The table that follows reports the ionisation energy, surface energy and electron affinity of 6 films with (11-20) faces, each calculated with PBEsol in VASP.

```
crystal	crystal structure	film	ionisation energy (eV)	surface energy (J/m²)	electron affinity (eV)
NaTaN2(11-20)	R-3m	7.8 Å	3.72	1.876	2.9
LiGaO2(11-20)	R-3m	8.7 Å	6.00	1.639	3.4
Al3In2P5(11-20)	R3m	8.0 Å	5.55	0.789	4.3
GaBP2(11-20)	P3m1	5.2 Å	5.34	0.787	5.3
YScO3(11-20)	R3c	11.1 Å	5.92	1.321	2.2
SrGeTeO6(11-20)	P312	5.1 Å	6.08	1.019	4.2
```

As a rule, though not without exceptions, a larger electron affinity goes along with a lower surface energy in this set. An exception is NaTaN2(11-20): its electron affinity is larger than that of YScO3(11-20) (2.9 eV against 2.2 eV), yet its surface energy is higher (1.876 J/m² against 1.321 J/m²). Of all the entries, NaTaN2(11-20) reaches the highest surface energy, 1.876 J/m², whereas GaBP2(11-20) shows the lowest, 0.787 J/m².